Crystals that contain silver: Grüneisen parameter, heat capacity at 300 K and linear thermal expansion coefficient at 300 K

Using VASP and LDA, the Grüneisen parameter, heat capacity at 300 K and linear thermal expansion coefficient at 300 K were calculated for 6 crystals that contain silver. The results are tabulated below.

| crystal | structure | Grüneisen parameter at 300 K | isobaric heat capacity at 300 K (J/(K·mol of atoms)) | linear thermal expansion at 300 K (×10⁻⁶/K) |
|---|---|---|---|---|
| AgCl | rock salt | 2.07 | 25.16 | 20.66 |
| MgAg | CsCl type | 2.05 | 24.56 | 19.19 |
| LiAlAg2 | Heusler | 2.01 | 23.51 | 17.90 |
| Mg2AgRh | Heusler | 1.90 | 23.85 | 14.49 |
| MgAgSb | half-Heusler | 1.83 | 24.64 | 15.10 |
| YAg | CsCl type | 1.64 | 25.38 | 12.35 |

Crystals with a larger linear thermal expansion coefficient at 300 K tend to have a larger Grüneisen parameter as well, although the trend is not without exceptions. One departure concerns MgAgSb and Mg2AgRh. The linear thermal expansion coefficient at 300 K is 15.10 ×10⁻⁶/K for MgAgSb and 14.49 ×10⁻⁶/K for Mg2AgRh, while the Grüneisen parameter is 1.83 and 1.90 respectively, so the Grüneisen parameter of MgAgSb is smaller despite the larger linear thermal expansion coefficient at 300 K.